Here we compare 18 films that contain aluminium. We calculate their mean nearest-neighbour distance and surface energy with PET-OMat-S, using UPET.

| crystal | crystal structure | film | mean nearest-neighbour distance (Å) | surface energy (J/m²) |
|---|---|---|---|---|
| Al3Ga3Sb3As2P(10-10) | P31m | 6.3 Å | 2.4938 | 0.488 |
| AlNi2As(100) | Pmn2_1 | 5.3 Å | 2.3551 | 1.384 |
| Al3Cu(111) | Cu3Au type | 11.4 Å | 2.6972 | 0.742 |
| ScAlN2(010) | Pna2_1 | 10.3 Å | 1.9125 | 1.666 |
| AlCoAg(100) | I4mm | 8.7 Å | 2.4749 | 1.426 |
| Al2Cu(101) | I4/mcm | 5.7 Å | 2.4918 | 1.071 |
| GaAlSb2(010) | Cm | 11.2 Å | 2.8255 | 0.263 |
| Al3Ni(11-20) | R-3m | 7.1 Å | 2.4979 | 1.219 |
| Mn2AlGa(110) | Pmmm | 8.7 Å | 2.6027 | 1.405 |
| Al5Cu3Ir(010) | Imm2 | 13.0 Å | 2.5036 | 1.115 |
| Al2CoNi(110) | P4/mmm | 8.0 Å | 2.4376 | 1.765 |
| AlGaO3(100) | C2/m | 6.0 Å | 1.8248 | 0.375 |
| Al3Ga2As5(11-20) | R3m | 8.0 Å | 2.4614 | 0.644 |
| AlCuAg2(100) | I-4m2 | 3.8 Å | 2.6477 | 0.995 |
| MnAlFe2(110) | Heusler | 6.0 Å | 2.4528 | 2.360 |
| AlGa2AsP2(010) | Imm2 | 7.8 Å | 2.3781 | 0.719 |
| NbAl6W(010) | C2/m | 7.7 Å | 2.6681 | 1.806 |
| TiTaAl2C4(010) | C2/m | 4.6 Å | 2.1183 | 2.615 |

TiTaAl2C4(010) has the highest surface energy in the table, 2.615 J/m², and GaAlSb2(010) has the lowest surface energy, 0.263 J/m². The mean nearest-neighbour distance does not follow the surface energy in any clear way across these crystals. The 6 crystals that contain gallium have a mean surface energy of 0.649 J/m², while the others average 1.514 J/m².